The following table contains calculated entropy at 298 K and elastic constant C12 for 11 crystals that contain cadmium. The calculations were done with PET-OMAD-S in UPET 0.3.1.

\begin{tabular}{lrrr}
\hline
crystal & structure & entropy at 298 K (J/(K·mol of atoms)) & C12 (GPa) \\
\hline
CdPb3Te4 & R-3m & 54 & 32.27 \\
CdPb2Te3 & P-3m1 & 54 & 31.39 \\
CdSe & NiAs type & 46 & 58.21 \\
GaInCdTe4 & I-4 & 45 & 18.74 \\
MgCd2Te2Se & P3m1 & 43 & 32.07 \\
MgCd2Te2S & I-4m2 & 42 & 25.21 \\
ZnCdSe2 & P-4m2 & 40 & 29.13 \\
MgCdSe2 & R3m & 39 & 40.90 \\
MgCd2TeS2 & P3m1 & 38 & 39.90 \\
In2CdS4 & I-4 & 34 & 22.02 \\
CdGeN2 & R3m & 23 & 79.57 \\
\hline
\end{tabular}

I obtain the highest elastic constant C12 for CdGeN2, with 79.57 GPa, and the lowest for GaInCdTe4, with 18.74 GPa. The elastic constants C12 show no clear dependence on the entropies at 298 K in this table. I find a mean elastic constant C12 of 29.93 GPa for the 6 crystals that contain tellurium, and 45.97 GPa for the rest.